Using GPAW with PBEsol, we computed the mean nearest-neighbour distance and work function of 13 films with (001) faces. The results are listed in the table.

| crystal | crystal structure | film | mean nearest-neighbour distance (Å) | work function (eV) |
|---|---|---|---|---|
| TiB(001) | Pnma | 6.8 Å | 2.002 | 3.70 |
| PdF2(001) | rutile | 6.9 Å | 2.023 | 5.46 |
| NiGe(001) | – | 9 Å, Ge at the surface | 2.335 | 4.56 |
| NiRuGe2(001) | P2_1 | 9.5 Å | 2.385 | 4.57 |
| AlCoRu(001) | Cmcm | 10.6 Å | 2.424 | 4.83 |
| TiMoSi4(001) | P2/c | 8.9 Å | 2.463 | 4.81 |
| RhGe(001) | P2_13 | 7.3 Å | 2.478 | 4.61 |
| MoSi2(001) | – | 8 Å, Si at the surface | 2.524 | 4.46 |
| Ir(001) | fcc | 3.8 Å | 2.577 | 5.83 |
| Ta3Si2Ge4(001) | C2 | 20.0 Å | 2.599 | 4.37 |
| ZrAs2(001) | Pnma | 4.5 Å | 2.622 | 4.86 |
| TaNb2Al9(001) | Immm | 11.5 Å | 2.692 | 4.40 |
| YScAs2(001) | – | 12 Å, Sc at the surface | 2.738 | 4.52 |

Of all the crystals in the table, Ir(001) had the largest work function (5.83 eV), and TiB(001) had the smallest work function (3.70 eV). The work function and the mean nearest-neighbour distance did not appear to be related in any clear way.